Elastic constant C13, elastic constant C12 and mean nearest-neighbour distance of crystals that contain molybdenum

We calculate the elastic constant C13, elastic constant C12 and mean nearest-neighbour distance of 11 crystals that contain molybdenum with SevenNet-l3i5, using SevenNet, and collect the results in the table below.

| crystal | C13 (GPa) | C12 (GPa) | mean nearest-neighbour distance (Å) |
|---|---|---|---|
| Ti4AlMo2Sn (R-3m) | 125.84 | 125.6 | 2.6295 |
| Mo2GeSn (P3m1) | 78.73 | 130.0 | 2.6308 |
| TaIn6Mo (P4/mmm) | 78.89 | 137.0 | 2.9394 |
| Mo2SiC (P-6m2) | 131.68 | 143.9 | 2.2927 |
| Ti2RuMo (P4/mmm) | 147.35 | 151.4 | 2.6794 |
| Hf3Mo3Si2C4 (P-3m1) | 165.37 | 158.8 | 2.2817 |
| Mo2AlC (P-6m2) | 149.05 | 162.6 | 2.3336 |
| Ti3Co8Mo (R3m) | 147.65 | 163.4 | 2.4683 |
| VMoC (R3m) | 180.36 | 180.7 | 2.0523 |
| TaMo2C2N (P-3m1) | 250.54 | 229.6 | 2.1791 |
| NiMo (P4/mmm) | 237.06 | 278.9 | 2.6067 |

At the top of the range for mean nearest-neighbour distance stands TaIn6Mo with 2.9394 Å. At the bottom stands VMoC with 2.0523 Å. As a rule, where the elastic constant C13 is higher, the mean nearest-neighbour distance is smaller.

Compare NiMo with Mo2SiC: NiMo has the higher elastic constant C13, 237.06 GPa against 131.68 GPa, while its mean nearest-neighbour distance of 2.6067 Å is larger than the 2.2927 Å of Mo2SiC. Ti2RuMo and Ti4AlMo2Sn likewise go against it. With 147.35 GPa, Ti2RuMo has a higher elastic constant C13 than Ti4AlMo2Sn with 125.84 GPa, yet the mean nearest-neighbour distance of Ti2RuMo (2.6794 Å) is larger than that of Ti4AlMo2Sn (2.6295 Å).